## A table of crystals of two elements with their elastic constant C44 and density

Calculations with PET-MAD-S 1.6 in UPET 0.3.1 supply the elastic constant C44 and density of 9 crystals of two elements, and these values make up the table below.

```
crystal,C44 (GPa),density (g/cm³)
NbZn (P4/mmm),122.07,8.293
TaP (WC type),164.90,11.201
NbRu2 (cubic Laves),88.64,10.626
Ti3Sn (Cu3Au type),64.93,6.058
Al5Cu (P-3m1),15.52,3.620
InP (rock salt),43.60,5.847
NaSn3 (Cu3Au type),18.64,6.035
LaMg2 (cubic Laves),17.92,3.707
Ti3Cu (Pm-3n),57.27,5.598
```

In most cases, the crystals whose density is higher are also those whose elastic constant C44 is higher. One exception is NaSn3. Its density of 6.035 g/cm³ exceeds the 5.598 g/cm³ of Ti3Cu, while its elastic constant C44, at 18.64 GPa, is lower than that of Ti3Cu, at 57.27 GPa. The density ranges from 3.620 g/cm³ for Al5Cu to 11.201 g/cm³ for TaP.